## Density, bulk modulus, lattice parameter a and formation energy of crystals of space group I4mm

For 9 crystals of space group I4mm, the density, bulk modulus, lattice parameter a and formation energy were computed at the SevenNet-l3i5+D3(BJ) level in SevenNet 0.13.0 and are listed here.

```
crystal      density (g/cm³)  bulk modulus (GPa)  a (Å)  formation energy (eV/atom)
La3YI4O4               5.832               30.74   5.77                       -2.98
LaY3I4O4               5.595               31.49   5.62                       -2.93
MgSn2PbO4              6.127               32.75   5.52                       -1.53
Bi3SbBr4O4             7.666               37.36   5.50                       -1.30
Ba3SrCl4F4             4.385               43.79   6.14                       -3.42
Sr2Ca2BiSbO            5.165               47.43   4.77                       -1.67
BaSr3Cl4F4             4.118               49.78   5.94                       -3.42
Rb2TaNbO6              5.386               60.96   5.45                       -2.53
MgSnO2                 4.330               63.14   3.85                       -1.85
```

The bulk modulus was highest for MgSnO2 (63.14 GPa) and lowest for La3YI4O4 (30.74 GPa). The bulk modulus and the density mostly moved in opposite directions: where the bulk modulus was higher, the density was usually lower. Comparing Bi3SbBr4O4 with La3YI4O4 gave an exception. Bi3SbBr4O4 had a higher bulk modulus, 37.36 GPa against 30.74 GPa, and still a density that was higher, 7.666 g/cm³ against 5.832 g/cm³. Rb2TaNbO6 and Ba3SrCl4F4 also went against the trend: Rb2TaNbO6 had the higher bulk modulus (60.96 GPa against 43.79 GPa), yet its density was higher than that of Ba3SrCl4F4 (5.386 g/cm³ against 4.385 g/cm³).